Here 8 selenium vacancies in crystals that contain selenium are compared by their density of states near the Fermi level, defect formation energy, outward shift of the neighbours and maximum shift of a host atom, each value calculated with PBE+D3(BJ) as implemented in the unnamed code.

```
crystal      crystal structure                                       defect  DOS within 0.4 eV of the Fermi level (states/eV per atom)  defect formation energy (eV)  mean outward shift of neighbours (Å)  max. shift of a host atom (Å)
NbWSe2S2                  P3m1   Se vacancy (next to 3 W), cell of 23 atoms                                                       0.45                          3.41                                  -0.1                            0.1
Hf2TeSe2S                   Pm   Se vacancy (site 1 of 2), cell of 23 atoms                                                       0.32                          3.31                                   0.3                            0.4
ZrTiTeSe3                   Pm   Se vacancy (site 2 of 3), cell of 23 atoms                                                       0.41                          2.39                                   0.3                            0.4
ZrHfTe2Se2                P3m1  Se vacancy (next to 3 Zr), cell of 23 atoms                                                       0.38                          3.67                                   0.1                            0.1
AuSe                      C2/m                 Se vacancy, cell of 35 atoms                                                       0.23                          1.72                                  -0.7                            1.7
Hf3TaTeSe7                P3m1   Se vacancy (site 2 of 7), cell of 35 atoms                                                       0.29                          2.66                                   0.4                            0.4
TaW2SnSe3S5               P3m1   Se vacancy (next to 3 W), cell of 47 atoms                                                       0.33                          3.31                                   0.0                            0.4
Hf3TeSe4S                 P3m1   Se vacancy (site 2 of 4), cell of 35 atoms                                                       0.29                          3.96                                   0.0                            0.0
```

At the top of the range stands the Se vacancy in Hf3TeSe4S, with a defect formation energy of 3.96 eV. At the bottom stands the Se vacancy in AuSe, with 1.72 eV. If the rows are compared pairwise, the one with the higher defect formation energy usually has the smaller maximum shift of a host atom. Averaged over the 4 crystals that contain sulfur, the defect formation energy comes to 3.50 eV, compared with 2.61 eV for the rest.

For these neutral defects, the energies correspond to exchanging atoms with the pure elements.